The following table gives calculated volume per atom and density for 18 crystals of two elements. The calculations used PBE+D3(BJ) and were carried out in the unnamed code. The mean atomic mass is listed for reference only. It is taken from the formula and was not calculated.

\begin{tabular}{lrrrr}
\hline
crystal & structure & volume per atom (Å³) & density (g/cm³) & mean atomic mass (u) \\
\hline
CO2 & I-42d & 7.71 & 3.16 & 14.7 \\
Si3N4 & Fd-3m & 8.27 & 4.02 & 20.0 \\
BN & Fmm2 & 9.08 & 2.27 & 12.4 \\
H4C5 & P2\_1/c & 9.44 & 1.25 & 7.1 \\
LuH2 & fluorite & 10.20 & 9.60 & 59.0 \\
Ti2O & CdI2 type & 11.88 & 5.21 & 37.2 \\
FeS2 & Pnnm & 13.15 & 5.05 & 40.0 \\
TiS & WC type & 14.25 & 4.66 & 40.0 \\
SO & R3m & 14.26 & 2.80 & 24.0 \\
LiP2 & Cmce & 15.00 & 2.54 & 23.0 \\
ZnS & P6\_3mc & 19.42 & 4.17 & 48.7 \\
Mg3Sb2 & P-3m1 & 25.29 & 4.16 & 63.3 \\
GeCl2 & P6\_3/mmc & 28.60 & 2.78 & 47.8 \\
AgI2 & CdI2 type & 30.68 & 6.53 & 120.6 \\
AgI & wurtzite & 34.37 & 5.67 & 117.4 \\
GeI2 & CdI2 type & 35.09 & 5.15 & 108.8 \\
SnSe & P-6m2 & 36.80 & 4.46 & 98.8 \\
SnSe & zinc blende & 38.20 & 4.30 & 98.8 \\
\hline
\end{tabular}

In most rows, a higher mean atomic mass is paired with a higher density. Treat this as a tendency, not a rule. When Mg3Sb2 and Ti2O are compared, the tendency is reversed: Mg3Sb2 has the higher mean atomic mass, 63.3 u against 37.2 u, yet its density is lower, 4.16 g/cm³ against 5.21 g/cm³.

Density equals mean atomic mass divided by volume per atom. The atoms of Mg3Sb2 are heavier than those of Ti2O, but they occupy 25.29 Å³ each against 11.88 Å³. The larger volume is enough to make Mg3Sb2 the less dense crystal. The highest density in the table belongs to LuH2, and the lowest density belongs to H4C5.